Density and volume per atom for a set of crystals of space group R-3m

This table gives calculated values of the density and volume per atom for 15 crystals of space group R-3m. The calculations used LDA as implemented in VASP. The mean atomic mass in the table is not a result of the calculations but follows directly from the chemical formula.

```
crystal,mean atomic mass (u),density (g/cm³),volume per atom (Å³)
Hg,201,14.5,23.0
Hf3N2,113,14.1,13.3
CoPd,83,11.1,12.4
CdAg,110,10.4,17.6
Y2Rh3Ge,93,9.2,16.9
Sb,122,6.9,29.4
Te,128,6.9,30.8
LaAgS2,78,6.1,21.2
Y,89,4.9,30.0
MnS,43,4.2,17.2
ScSi,37,3.3,18.2
SrCa,64,2.5,43.0
Mg5Al3,25,2.2,19.1
CaMg,32,1.8,29.9
Na2Cl,27,1.7,26.5
```

Of the crystals in the table, Hg has the highest density at 14.5 g/cm³, and Na2Cl has the lowest, at 1.7 g/cm³. There is a tendency for a higher density to go with a higher mean atomic mass. The trend does not hold everywhere. Compared with Sb, CoPd has a higher density (11.1 g/cm³ against 6.9 g/cm³), but its mean atomic mass is lower (83 u against 122 u). Although its atoms are heavier, Sb is the less dense of the two because they take up more room, with a volume per atom of 29.4 Å³ against 12.4 Å³ for CoPd. Density is the mean atomic mass divided by the volume per atom, so the extra volume accounts for the result. The same holds for CdAg and Te: although CdAg has a higher density, 10.4 g/cm³ compared with 6.9 g/cm³, its mean atomic mass (110 u) is lower than that of Te (128 u). Te is less dense than CdAg even though its atoms are heavier. The reason is the volume per atom, which is 30.8 Å³ for Te and 17.6 Å³ for CdAg. Since density is mean atomic mass divided by this volume, the larger volume outweighs the heavier atoms.